### Computed Young's modulus, elastic constant C11 and elastic constant C33 across crystals of space group P3m1

Below are 11 crystals of space group P3m1 with their Young's modulus, elastic constant C11 and elastic constant C33, as calculated in the unnamed code with r2SCAN.

| crystal | Young's modulus (GPa) | C11 (GPa) | C33 (GPa) |
|---|---|---|---|
| CdHg2Te3 | 35.97 | 62 | 65 |
| Zn5CdTe6 | 57.26 | 78 | 97 |
| Cd2HgSe2S | 41.49 | 79 | 85 |
| Cd2HgS3 | 44.61 | 88 | 93 |
| InAlSb2 | 67.59 | 88 | 105 |
| Al2SbAs | 92.15 | 116 | 138 |
| MgCdO2 | 84.05 | 144 | 198 |
| GaBP2 | 203.42 | 223 | 320 |
| ScInN2 | 127.50 | 231 | 130 |
| GaInN2 | 193.93 | 260 | 321 |
| Pt2RhIr | 261.02 | 480 | 438 |

There is a rough trend that the Young's modulus is higher where the elastic constant C33 is higher. MgCdO2 and ScInN2 go the other way. Although the elastic constant C33 of MgCdO2 (198 GPa) is higher than that of ScInN2 (130 GPa), the Young's modulus of MgCdO2 (84.05 GPa) is lower than that of ScInN2 (127.50 GPa). Looking at the 3 crystals that contain mercury, their elastic constant C33 averages 81 GPa. The other crystals average 218 GPa.